# Results for crystals of space group R-3m: mean nearest-neighbour distances

For 14 crystals of space group R-3m, the table gives the mean nearest-neighbour distances as calculated with PET-OMat-S. The calculations were run in UPET 0.3.1. No calculation is involved in the mean atomic mass, which is obtained from the formula.

| crystal | mean atomic mass (u) | mean nearest-neighbour distance (Å) |
|---|---|---|
| TlAsS2 | 85.86 | 2.76 |
| Zr3N4 | 47.10 | 2.16 |
| CaCu4As2 | 63.44 | 2.54 |
| Hf3Ti2N5 | 70.12 | 2.21 |
| Ti2SiN | 34.46 | 2.24 |
| Zr3Hf2N5 | 70.07 | 2.26 |
| Y4Se3 | 84.65 | 2.87 |
| ErTlSe2 | 132.40 | 2.98 |
| Co5Cu3 | 60.66 | 2.50 |
| NiCu3 | 62.33 | 2.52 |
| NbW | 138.37 | 2.78 |
| Sr2SeS | 71.57 | 3.07 |
| ZrHfS4 | 66.33 | 2.56 |
| HfPd3 | 124.44 | 2.81 |

- The mean nearest-neighbour distance mostly follows the mean atomic mass, so that a higher mean atomic mass tends to come with a larger mean nearest-neighbour distance.
- This does not hold for Hf3Ti2N5 and NiCu3. Although Hf3Ti2N5 has the higher mean atomic mass of the two (70.12 u against 62.33 u), its mean nearest-neighbour distance is smaller, at 2.21 Å against 2.52 Å.
- Looking at the mean nearest-neighbour distance column, Sr2SeS comes out on top with 3.07 Å and Zr3N4 at the bottom with 2.16 Å.